We report the maximum gap near the Fermi level and defect formation energy of 6 tellurium vacancies. The values were obtained from PBEsol calculations in GPAW 26.7.0.

```
crystal	crystal structure	defect	max. gap near the Fermi level (eV)	defect formation energy (eV)
K4SnTe4	P-43m	Te vacancy, cell of 35 atoms	0.52	0.67
Bi3SbTe6	–	Te vacancy (site 1 of 6), sheet, cell of 19 atoms	0.53	1.30
Cd4TeSeS2	R3m	Te vacancy, cell of 31 atoms	0.48	1.87
ZnCd3Te4	P-43m	Te vacancy, cell of 31 atoms	1.26	2.55
Zn2TeSe	P-4m2	Te vacancy, cell of 31 atoms	1.33	2.90
MgZn2Te3	P3m1	Te vacancy (next to 1 Mg and 3 Zn), cell of 23 atoms	1.33	3.21
```

Averaged over the 3 crystals that contain zinc, the maximum gap near the Fermi level is 1.31 eV, against 0.51 eV for the rest. The defect formation energy mostly increases with the maximum gap near the Fermi level, so a larger maximum gap near the Fermi level usually means a higher defect formation energy. A departure from this pattern appears for the Te vacancy in K4SnTe4 and the Te vacancy in Cd4TeSeS2. The maximum gap near the Fermi level is larger for the Te vacancy in K4SnTe4 (0.52 eV) than for the Te vacancy in Cd4TeSeS2 (0.48 eV), yet the defect formation energy is lower for the Te vacancy in K4SnTe4 (0.67 eV) than for the Te vacancy in Cd4TeSeS2 (1.87 eV).